**Crystals that contain oxygen: minimum direct gap and effective electron mass**

The calculations used r2SCAN as implemented in VASP. They were carried out for 8 crystals that contain oxygen. The table gives the resulting minimum direct gap and effective electron mass. The crystal structures had been relaxed with PBE before these calculations. The mean atomic mass depends only on the formula. It is not an output of the calculations.

| crystal | structure | mean atomic mass (u) | minimum direct gap (eV) | electron mass (mₑ) |
|---|---|---|---|---|
| Ba2SrZr3O9 | Amm2 | 52.0 | 3.978 | 0.543 |
| Si2SnO6 | C2 | 30.1 | 3.996 | 0.597 |
| BaMoGeO6 | P312 | 44.7 | 1.994 | 0.843 |
| La2O3 | Ia-3 | 65.2 | 4.060 | 0.677 |
| Sr2TeO | R-3m | 79.7 | 1.565 | 0.436 |
| Li2Si2O5 | Ccc2 | 16.7 | 5.862 | 0.553 |
| Mg4Al6SO12 | I-43m | 21.0 | 4.641 | 0.397 |
| AlInO3 | R3c | 38.0 | 2.887 | 0.299 |

Sorted by minimum direct gap, the table starts with Sr2TeO at 1.565 eV. It ends with Li2Si2O5 at 5.862 eV. Crystals with a larger minimum direct gap mostly have a lower mean atomic mass. La2O3 does not fit this pattern when set beside AlInO3. Its minimum direct gap is larger, 4.060 eV against 2.887 eV. Its mean atomic mass is higher, 65.2 u against 38.0 u. Si2SnO6 and La2O3 are close in minimum direct gap, with 3.996 eV and 4.060 eV. They are far apart in mean atomic mass, with 30.1 u and 65.2 u.